### Crystals of the CsCl type: maximum atomic spin moment, maximum zone-centre phonon frequency without LO shift, lattice parameter a and density of states near the Fermi level

Here we collect 9 crystals of the CsCl type and list their maximum atomic spin moment, maximum zone-centre phonon frequency without LO shift, lattice parameter a and density of states near the Fermi level. All values were calculated with HSE06, using the unnamed plane-wave code.

```
crystal  max. spin moment of an atom (μB)  max. phonon at Γ, no LO shift (cm⁻¹)  a (Å)  DOS within 0.2 eV of the Fermi level (states/eV per atom)
VPt                                  2.33                                 158.2   3.13                                                        0.8
CoNi                                 2.16                                 237.4   2.84                                                        0.6
CoMo                                 2.02                                 258.4   3.00                                                        0.6
VRh                                  1.81                                 187.7   3.04                                                        0.5
CoW                                  2.02                                 247.8   3.01                                                        0.4
ZrCo                                 1.77                                 196.6   3.24                                                        0.4
VCo                                  1.85                                 262.6   2.91                                                        0.2
FeCo                                 3.34                                 274.9   2.87                                                        0.1
CoSi                                 1.09                                 279.5   2.76                                                        0.1
```

In most cases, going to a crystal with a higher density of states near the Fermi level brings a lower maximum zone-centre phonon frequency without LO shift. CoMo and ZrCo run against this: CoMo has the higher density of states near the Fermi level (0.6 states/eV per atom against 0.4 states/eV per atom), yet its maximum zone-centre phonon frequency without LO shift is higher (258.4 cm⁻¹ against 196.6 cm⁻¹).